**Calculated electron affinity, band gap and ionisation energy of films with (100) faces that contain oxygen**

We ran LDA calculations in VASP for 10 films with (100) faces that contain oxygen. The table gives the resulting electron affinity, band gap and ionisation energy for each of them. The geometries used here come from an earlier relaxation with r2SCAN.

```json
[
  {"crystal": "NbCrO4(100)", "crystal structure": "I-4m2", "film": "7.7 Å", "electron affinity (eV)": 5.0, "band gap (eV)": 0.16, "ionisation energy (eV)": 5.12},
  {"crystal": "Sr2ZrTiO6(100)", "crystal structure": "I4/m", "film": "11.2 Å", "electron affinity (eV)": 3.5, "band gap (eV)": 2.92, "ionisation energy (eV)": 6.43},
  {"crystal": "ScTaO4(100)", "crystal structure": "I-4m2", "film": "5.9 Å", "electron affinity (eV)": 4.5, "band gap (eV)": 2.17, "ionisation energy (eV)": 6.63},
  {"crystal": "ZrTiO4(100)", "crystal structure": "Pmma", "film": "9.7 Å", "electron affinity (eV)": 4.6, "band gap (eV)": 2.13, "ionisation energy (eV)": 6.76},
  {"crystal": "ThSiO4(100)", "crystal structure": "I4_1/amd", "film": "10.7 Å", "electron affinity (eV)": 2.9, "band gap (eV)": 4.27, "ionisation energy (eV)": 7.16},
  {"crystal": "HfSnO4(100)", "crystal structure": "Cmmm", "film": "10.2 Å", "electron affinity (eV)": 6.5, "band gap (eV)": 1.11, "ionisation energy (eV)": 7.57},
  {"crystal": "TiGeO4(100)", "crystal structure": "P-42_1m", "film": "6.8 Å", "electron affinity (eV)": 6.0, "band gap (eV)": 2.23, "ionisation energy (eV)": 8.26},
  {"crystal": "MgSb2O6(100)", "crystal structure": "P4_2/mnm", "film": "9.5 Å", "electron affinity (eV)": 6.7, "band gap (eV)": 1.75, "ionisation energy (eV)": 8.48},
  {"crystal": "CO2(100)", "crystal structure": "P4_12_12", "film": "6.0 Å", "electron affinity (eV)": 3.9, "band gap (eV)": 4.67, "ionisation energy (eV)": 8.60},
  {"crystal": "SiO2(100)", "crystal structure": "rutile", "film": "4.2 Å", "electron affinity (eV)": 4.5, "band gap (eV)": 4.72, "ionisation energy (eV)": 9.20}
]
```

Among these crystals, SiO2(100) has the largest band gap, at 4.72 eV, while NbCrO4(100) has the smallest band gap, at 0.16 eV. Crystals with a larger band gap mostly have a smaller electron affinity, though the trend is not strict. An exception to this trend shows up with SiO2(100) and Sr2ZrTiO6(100). Although SiO2(100) has the larger band gap of the two (4.72 eV against 2.92 eV), its electron affinity is larger, at 4.5 eV against 3.5 eV.